For 12 silver-doped crystals, the substitution energy and density of states near the Fermi level were calculated with PBEsol using VASP, and the results are collected in the following table.

| crystal | crystal structure | defect | substitution energy (eV) | DOS within 0.4 eV of the Fermi level (states/eV per atom) |
|---|---|---|---|---|
| Li3MgAl4 | P-4m2 | Ag-doped, cell of 32 atoms | 0.1 | 0.334 |
| In2Au2SnSb | Pmm2 | Ag-doped, cell of 24 atoms | 0.2 | 0.386 |
| BaCu2As2 | I4/mmm | Ag-doped, cell of 25 atoms | 0.3 | 0.416 |
| LaGa3Cu | I4mm | Ag-doped, cell of 25 atoms | 0.3 | 0.321 |
| Cu | fcc | Ag-doped, cell of 27 atoms | 0.5 | 0.282 |
| CaHg | CsCl type | Ag-doped, cell of 32 atoms | 0.7 | 0.595 |
| LaAu | Cmcm | Ag-doped, −0.5% biaxial strain in the (001) plane, cell of 24 atoms | 1.1 | 0.841 |
| Ir | fcc | Ag-doped, cell of 27 atoms | 1.7 | 0.990 |
| Zr2Ir | I4/mcm | Ag-doped, cell of 24 atoms | 2.1 | 1.166 |
| PtIrSi2 | P2_1/m | Ag-doped, cell of 32 atoms | 2.3 | 0.189 |
| Al4CuPt | I422 | Ag-doped, cell of 24 atoms | 2.3 | 0.360 |
| CoNi3Si8 | Pm-3m | Ag-doped, cell of 24 atoms | 3.5 | 0.261 |

The density of states near the Fermi level and the substitution energy do not appear to be related in any consistent way for these crystals. Separating the table into the 3 crystals that contain iridium and the rest gives mean values of the substitution energy of 2.0 eV and 1.0 eV respectively. The substitution energy ranges from 0.1 eV for Ag-doped Li3MgAl4 to 3.5 eV for Ag-doped CoNi3Si8. Defect energies are stated for neutral defects, with atoms exchanged with the pure elements.